### Computed band gaps of crystals of four elements

The following table collects the calculated band gaps of 11 crystals of four elements. The calculations were carried out in VASP at the HSE03 level. The structures used here are those obtained earlier by relaxation with PBEsol. The mean atomic mass given in the table is not a result of the calculations but follows directly from the chemical formula.

```
crystal             band gap (eV)  mean atomic mass (u)
ZnH2SO5 (P-1)                6.28                  19.9
BaSr3HF7 (Amm2)              5.75                  44.5
Hf3Si2GeN8 (Pm)              3.08                  55.5
SiGeSn2O8 (Immm)             3.01                  38.8
BaTi2PbO6 (Fm-3m)            2.83                  53.6
Zn2Cd2SeS3 (P3m1)            2.14                  66.3
YScInN3 (Imm2)               2.05                  48.5
ZrPbSeO2 (P4/mmm)            1.35                  81.9
BaAlGeH (P3m1)               1.08                  59.5
Cs2InAgBr6 (Fm-3m)           0.96                  96.8
MnIn2PbTe4 (I-42m)           0.00                 125.3
```

A higher mean atomic mass goes, as a rule, with a smaller band gap. A counterexample is provided by Hf3Si2GeN8 and YScInN3. The mean atomic mass is 55.5 u for Hf3Si2GeN8 and 48.5 u for YScInN3, so that of Hf3Si2GeN8 is higher. The band gap is 3.08 eV for Hf3Si2GeN8 and 2.05 eV for YScInN3, so that of Hf3Si2GeN8 is larger. The 3 crystals that contain hydrogen have a mean band gap of 4.37 eV. For the remaining crystals the mean is 1.93 eV. With respect to the band gap, the extremes are ZnH2SO5 at 6.28 eV and MnIn2PbTe4 at 0.00 eV.